## Results for crystals of four elements: minimum direct gaps

Below are 16 crystals of four elements. Their minimum direct gaps come from calculations with HSE03, run in VASP. These results rest on structures relaxed with PBEsol, which is another method than the one used here. Keep in mind that the mean atomic mass is fixed by the formula. It is not an outcome of the calculations.

```
crystal       structure  mean atomic mass (u)  minimum direct gap (eV)
YScTa2O8             P2                  52.0                      5.5
ScAlInN3           P3m1                  38.1                      3.3
SrTi2PbO6          I4mm                  48.7                      3.2
Cs2TeBr3Cl3         R3m                  82.2                      3.1
ScAl2InN4          P2/m                  33.7                      3.0
Zr2SiGeO8          Pmmm                  34.3                      2.8
LaCuSeO          P4/nmm                  74.4                      2.5
YAl2InN4           P2/m                  39.2                      2.5
MgTiGaIr          F-43m                  83.5                      1.6
Mg2HgSeS2          P3m1                  65.4                      1.4
Mg2HgTe2Se        I-4m2                  97.2                      1.4
MgPbTeSe            R3m                 109.5                      1.3
GaInCu2Se4          I-4                  78.4                      0.9
RbPb2AsBr2        P-6m2                 122.4                      0.4
Al3Ga2Sb2As3        R3m                  68.9                      0.4
AlGaIn2Sb4         P3m1                 101.7                      0.2
```

The largest minimum direct gap in this set belongs to YScTa2O8, and the smallest minimum direct gap belongs to AlGaIn2Sb4. Their values are 5.5 eV and 0.2 eV. Compare the columns for minimum direct gap and mean atomic mass. Where the minimum direct gap is larger, the mean atomic mass is mostly lower. Not every pair fits. Compare YScTa2O8 (minimum direct gap 5.5 eV, mean atomic mass 52.0 u) with ScAl2InN4 (minimum direct gap 3.0 eV, mean atomic mass 33.7 u). The minimum direct gap is larger for YScTa2O8, and yet the mean atomic mass is higher. Of the crystals in the table, 3 contain scandium. These have a mean minimum direct gap of 3.9 eV. The other crystals have a mean of 1.7 eV. It is worth remembering that some of these crystals exist only on paper. Calculations of this kind cannot show whether all of them can be made.